Ionisation energy, band gap and electron affinity across single layers

The ionisation energy, band gap and electron affinity shown below for 13 single layers were calculated with LDA, with every run done in Quantum ESPRESSO. The crystal structures used here had been relaxed beforehand with PBE.

```
crystal,ionisation energy (eV),band gap (eV),electron affinity (eV)
GeSnO2,5.385,2.5,2.8
InTe,5.641,1.3,4.4
GeI2,6.234,2.0,4.2
GeTe,4.583,0.9,3.7
AlSe,6.061,1.9,4.1
GaSe,6.048,1.6,4.4
SnI2,6.257,1.9,4.3
CrPS4,5.872,0.6,5.3
Cu2ReBr6,5.770,0.2,5.6
ScCl3,8.373,3.8,4.6
InS,6.554,1.5,5.0
GeSnSe4,6.033,0.2,5.9
ZnSnO2,5.442,2.4,3.1
```

In this set, a larger electron affinity generally comes with a smaller band gap, although the relation is not strict. The rule does not hold for every pair. Although ScCl3 has the larger electron affinity (4.6 eV, compared with 3.7 eV for GeTe), its band gap of 3.8 eV is larger than the 0.9 eV of GeTe.